## Band gaps for a set of crystals of space group Immm that contain oxygen

This table collects calculated band gaps for 10 crystals of space group Immm that contain oxygen. The calculations were carried out in FLEUR with PBE. The mean atomic mass was not calculated but simply worked out from each formula.

```
crystal,band gap (eV),mean atomic mass (u)
CuPb2O3,0.000,87.66
Na2PtO2,1.430,54.61
SiSn3O8,1.159,42.68
Zn4CoO5,0.000,40.04
TiRu3O8,0.000,39.92
TiRu2GeO8,0.000,37.55
Zr2TiO6,1.741,36.26
TiGe3O8,1.607,32.81
Ca2ZnO3,2.652,32.26
TiSi2SnO8,1.825,29.23
```

Crystals whose band gap is larger mostly turn out to have a lower mean atomic mass. One exception concerns Na2PtO2 and TiRu2GeO8. The band gap is larger for Na2PtO2 (1.430 eV) than for TiRu2GeO8 (0.000 eV), while the mean atomic mass of Na2PtO2, at 54.61 u, is higher than that of TiRu2GeO8, at 37.55 u.